### Computed band gap and density of crystals that contain chlorine

The band gap and density shown here for 10 crystals that contain chlorine were obtained by calculation, with r2SCAN+rVV10 as the method and VASP 6.6.1 as the program. The mean atomic mass is not a calculated result. It follows directly from the formula.

```
crystal         structure  band gap (eV)  density (g/cm³)  mean atomic mass (u)
SrHCl              P4/nmm            4.3            3.560                  41.4
BaHCl              P4/nmm            3.7            4.210                  57.9
BiClO              P4/nmm            3.0            7.753                  86.8
RbCdCl3  cubic perovskite            2.5            3.629                  60.8
LaTeCl             P6_3mc            2.5            4.994                 100.7
CsCdCl3  cubic perovskite            2.5            4.099                  70.3
CoCl2           CdI2 type            1.5            3.544                  43.3
MnCl3                 R-3            0.0            2.961                  40.3
FeCl2           CdI2 type            0.0            3.433                  42.2
SCl6                Im-3m            0.0            2.293                  35.0
```

There is a tendency here: where the density is higher, the mean atomic mass is mostly higher as well. The tendency does not always hold. For SrHCl the density is 3.560 g/cm³, for CoCl2 it is 3.544 g/cm³. The mean atomic mass of SrHCl is 41.4 u, which is lower than the 43.3 u of CoCl2.